## Crystals that contain aluminium compared by density of states near the Fermi level, volume per atom, formation energy and density

This table brings together 19 crystals that contain aluminium and their density of states near the Fermi level, volume per atom, formation energy and density. The numbers come from PBEsol calculations run in GPAW 26.7.0.

| crystal | DOS within 0.2 eV of the Fermi level (states/eV per atom) | volume per atom (Å³) | formation energy (eV/atom) | density (g/cm³) |
|---|---|---|---|---|
| YAlPb (Cmcm) | 0.4 | 24.1 | −0.40 | 7.433 |
| SrAl2GaAs (P3m1) | 0.3 | 23.2 | −0.39 | 4.101 |
| NaAlGe (P4/nmm) | 0.1 | 21.2 | −0.19 | 3.206 |
| AlCd (CsCl type) | 0.4 | 19.7 | 0.23 | 5.867 |
| ZrHfAlNi (F-43m) | 1.7 | 16.9 | 0.02 | 8.729 |
| MnAl2FeSn2 (P-4m2) | 0.7 | 16.6 | −0.11 | 6.710 |
| TiTaAl2 (I4/mmm) | 0.6 | 16.0 | −0.33 | 7.331 |
| Al2CuPd (P-3m1) | 0.4 | 15.8 | −0.31 | 5.892 |
| TiAlW2 (Heusler) | 1.5 | 15.3 | 0.21 | 12.030 |
| TiAl6W (Cmmm) | 0.2 | 15.1 | −0.29 | 5.407 |
| Hf3Al2MoN2 (P3m1) | 0.3 | 14.8 | −0.95 | 9.988 |
| TaAl2Ni (I4/mmm) | 0.8 | 14.5 | −0.10 | 8.425 |
| Al2Cu (C2/m) | 0.3 | 14.4 | −0.07 | 4.527 |
| TiAlCu (I4mm) | 0.7 | 14.1 | −0.30 | 5.423 |
| Al2GaNi2 (P3m1) | 0.3 | 13.5 | −0.57 | 5.920 |
| Al2SeO2 (I4/mmm) | 0.1 | 12.3 | −1.87 | 4.445 |
| AlCo2Pt (Pmmm) | 1.2 | 12.3 | −0.26 | 11.452 |
| AlFe (CsCl type) | 1.1 | 11.6 | −0.34 | 5.907 |
| Al2SnPbO6 (Fm-3m) | 0.4 | 10.5 | −1.86 | 7.542 |

A higher density of states near the Fermi level mostly goes with a higher density here, although the trend is not strict. Not every crystal fits, though. TiAlCu has a higher density of states near the Fermi level than Hf3Al2MoN2 (0.7 states/eV per atom against 0.3 states/eV per atom), yet a lower density (5.423 g/cm³ against 9.988 g/cm³). Of all the crystals in the table, TiAlW2 has the highest density at 12.030 g/cm³, while NaAlGe has the lowest density at 3.206 g/cm³.